**Results for crystals that contain oxygen: density, bulk modulus and elastic constant C11**

Below, the density, bulk modulus and elastic constant C11 are listed for 8 crystals that contain oxygen. These values were obtained from calculations with SevenNet-l3i5+D3(BJ) in SevenNet.

```
crystal         structure  density (g/cm³)  bulk modulus (GPa)  C11 (GPa)
P2O3                Fd-3m            2.124                 7.5         11
Cs3RbO2              R-3m            4.222                14.0         25
CsNaI2O8             R-3m            4.006                15.1         28
LaAgSeO              P3m1            6.138                65.4         89
Sr3TaGa3Si2O14       P321            5.052               100.1        147
Zn3AlGaO6             R3m            5.338               165.1        232
Ba2TiPbO6           Fm-3m            7.186               141.8        245
ZrGeO4           I4_1/amd            5.250               199.5        349
```

Of all crystals listed, Ba2TiPbO6 has the highest density, at 7.186 g/cm³, and P2O3 the lowest, at 2.124 g/cm³. A tendency can be seen for the density to be higher where the elastic constant C11 is higher. This does not hold for ZrGeO4 and LaAgSeO. The elastic constant C11 of ZrGeO4 is higher (349 GPa against 89 GPa), but its density is lower, at 5.250 g/cm³ against 6.138 g/cm³.